### Results for crystals that contain germanium, band gap and effective electron mass

For 7 crystals that contain germanium, band gap and effective electron mass were computed with revPBE, using GPAW 26.7.0, and are collected below. For the structures, a prior r2SCAN relaxation was used. Mean atomic mass comes from the chemical formula, not from the calculations.

```
crystal     structure  band gap (eV)  electron mass (mₑ)  mean atomic mass (u)
GeSnTeSe          R3m            0.5                0.30                    99
Ti3GeO8          Pmmm            1.5                0.63                    29
ZrTi2GeO8          Pm            3.0                1.71                    32
Tl6SiGeF14       Cmmm            3.6                0.49                    72
ZrHf2GeO8        Pmm2            4.0                0.73                    54
SiGeO4           Fmmm            4.2                0.57                    27
Si3GeO8          Fmm2            5.0                0.62                    24
```

Si3GeO8 has the largest band gap of the set, 5.0 eV, while the smallest band gap is that of GeSnTeSe, 0.5 eV. Sorting by mean atomic mass roughly reverses the order by band gap, with a higher mean atomic mass usually meaning a smaller band gap. An exception is Tl6SiGeF14 against Ti3GeO8. Its mean atomic mass is higher (72 u against 29 u), yet its band gap is larger (3.6 eV against 1.5 eV). Mean band gap: 4.3 eV for the 3 crystals that contain silicon, 2.2 eV for all others.